# Computed minimum direct gaps of selected crystals that contain phosphorus

The minimum direct gaps of 12 crystals that contain phosphorus were obtained from HSEsol calculations performed with VASP 6.6.1 and are collected in the table. The calculations were based on structures relaxed in advance with r2SCAN. Unlike the other quantities, the mean atomic mass follows from the composition alone and was not obtained from the calculations.

| crystal | structure | minimum direct gap (eV) | mean atomic mass (u) |
|---|---|---|---|
| GePbP2 | I-42d | 0.42 | 85.4 |
| In6AsP5 | Cm | 1.07 | 76.6 |
| InP | zinc blende | 1.29 | 72.9 |
| IrP3 | Im-3 | 1.07 | 71.3 |
| AlInAsP | P3m1 | 1.40 | 61.9 |
| ZnSnP2 | I-42d | 1.63 | 61.5 |
| GaP | zinc blende | 2.72 | 50.3 |
| RuP3 | P-1 | 2.07 | 48.5 |
| Al3In2P5 | R3m | 2.33 | 46.5 |
| AlGa4P5 | R3m | 2.61 | 46.1 |
| AlP | zinc blende | 4.10 | 29.0 |
| Na3P | P6_3/mmc | 1.10 | 25.0 |

A higher mean atomic mass is, in most cases, accompanied by a smaller minimum direct gap. GaP goes against this: its mean atomic mass is higher than that of Na3P (50.3 u against 25.0 u), yet its minimum direct gap is larger (2.72 eV against 1.10 eV). Descending one group in the series AlP 4.10 eV, GaP 2.72 eV, InP 1.29 eV, with all other elements unchanged, leads to a lower minimum direct gap at each step.